Calculated distance to the site's neighbours, density of states near the Fermi level and change in volume per atom for 11 point defects in crystals that contain gallium. Method: PBEsol. Code: GPAW.

| crystal | crystal structure | defect | mean distance to neighbours (Å) | DOS within 0.4 eV of the Fermi level (states/eV per atom) | change in volume (%) |
|---|---|---|---|---|---|
| GaInSe2 | P4/mmm | I-doped, cell of 32 atoms | 2.99 | 0.402 | 2.77 |
| Hf5Ga3 | P6_3/mcm | 8.33% Ge | 2.93 | 0.676 | −0.29 |
| Li2Ga | Cmcm | Ge-doped, cell of 36 atoms | 2.87 | 0.221 | −0.48 |
| LiGaAg2 | Heusler | Sn-doped, cell of 32 atoms | 2.82 | 0.268 | 1.92 |
| Zn5Ga | P-6m2 | 20% Al | 2.79 | 0.307 | 3.30 |
| KGa2In2 | I4/mmm | 25% Al | 2.79 | 0.310 | 1.09 |
| Ga | Cmce | Cd-doped, cell of 32 atoms | 2.74 | 0.225 | 0.80 |
| MnGa | P4/mmm | 6.25% Mo, +1.5% biaxial strain in the (001) plane | 2.70 | 0.554 | 1.18 |
| AlGaAu | I-4m2 | 25% Ag, +4.5% biaxial strain in the (001) plane | 2.65 | 0.317 | −0.04 |
| SrGaCu2 | R-3m | 25% Cd | 2.58 | 0.470 | 2.20 |
| MnGa4 | Im-3m | Ge-doped, cell of 30 atoms | 2.36 | 0.396 | 0.02 |

Density of states near the Fermi level and change in volume per atom do not follow each other here in any clear way. The change in volume per atom of Zn5Ga with 20% Al is the largest here, 3.30 %. That of Ge-doped Li2Ga is the smallest, −0.48 %.